### Results for crystals that contain oxygen: band gap and effective electron mass

Each row gives the calculated band gap and effective electron mass for one of 9 crystals that contain oxygen. The calculations used LDA, run in Elk. All structures had been relaxed with PBEsol before these calculations.

```json
[
  {"crystal": "Ce2SnO6", "structure": "P-3m1", "band gap (eV)": 1.5, "electron mass (mₑ)": 2.2},
  {"crystal": "HfO2", "structure": "fluorite", "band gap (eV)": 3.6, "electron mass (mₑ)": 0.8},
  {"crystal": "TiO2", "structure": "P4_2/nmc", "band gap (eV)": 2.4, "electron mass (mₑ)": 0.7},
  {"crystal": "HfO2", "structure": "P4_2/nmc", "band gap (eV)": 4.5, "electron mass (mₑ)": 0.8},
  {"crystal": "ZrO2", "structure": "P4_2/nmc", "band gap (eV)": 3.9, "electron mass (mₑ)": 0.8},
  {"crystal": "Ca4SbPO", "structure": "I4mm", "band gap (eV)": 1.0, "electron mass (mₑ)": 0.2},
  {"crystal": "SnO2", "structure": "P4_2/nmc", "band gap (eV)": 0.9, "electron mass (mₑ)": 0.1},
  {"crystal": "Ba4As2O", "structure": "I4/mmm", "band gap (eV)": 0.6, "electron mass (mₑ)": 0.2},
  {"crystal": "TiO2", "structure": "fluorite", "band gap (eV)": 1.0, "electron mass (mₑ)": 0.7}
]
```

At the two ends of the range in band gap stand HfO2 (P4_2/nmc), with 4.5 eV, and Ba4As2O, with 0.6 eV. The band gap and the effective electron mass broadly increase together across the table. Compare HfO2 (fluorite) and Ce2SnO6. The band gap is larger for HfO2 (fluorite) (3.6 eV) than for Ce2SnO6 (1.5 eV), while the effective electron mass is smaller for HfO2 (fluorite) (0.8 mₑ) than for Ce2SnO6 (2.2 mₑ). Replacing one element by the next member of its group raises the band gap at each step: TiO2 (P4_2/nmc) 2.4 eV, ZrO2 3.9 eV, HfO2 (P4_2/nmc) 4.5 eV.